Here we gather the calculated volume per atom and transverse speed of sound of 10 crystals of two elements. Every value was obtained with PBEsol using VASP.

| crystal | structure | volume per atom (Å³) | transverse speed of sound (km/s) |
|---|---|---|---|
| Rh2W | Cmcm | 14.11 | 3.2 |
| TiNi2 | cubic Laves | 12.07 | 3.6 |
| InTe | Immm | 29.04 | 1.9 |
| CdTe | wurtzite | 34.23 | 1.5 |
| Mg3Sb | Cu3Au type | 22.34 | 2.2 |
| CaGe2 | CdI2 type | 22.52 | 2.5 |
| MoB2 | P6/mmm | 8.64 | 4.7 |
| ZrFe2 | cubic Laves | 13.80 | 2.9 |
| Cs2S3 | Cmc2_1 | 33.12 | 1.3 |
| Nb2Ge | CdI2 type | 17.78 | 2.3 |

The two ends of the table in transverse speed of sound are MoB2, with 4.7 km/s, and Cs2S3, with 1.3 km/s, the former having the highest transverse speed of sound and the latter the lowest transverse speed of sound. The table suggests that the transverse speed of sound runs against the volume per atom, so that a larger volume per atom generally goes along with a lower transverse speed of sound. Compare Rh2W with ZrFe2: Rh2W has the larger volume per atom, 14.11 Å³ against 13.80 Å³, while its transverse speed of sound of 3.2 km/s is higher than the 2.9 km/s of ZrFe2.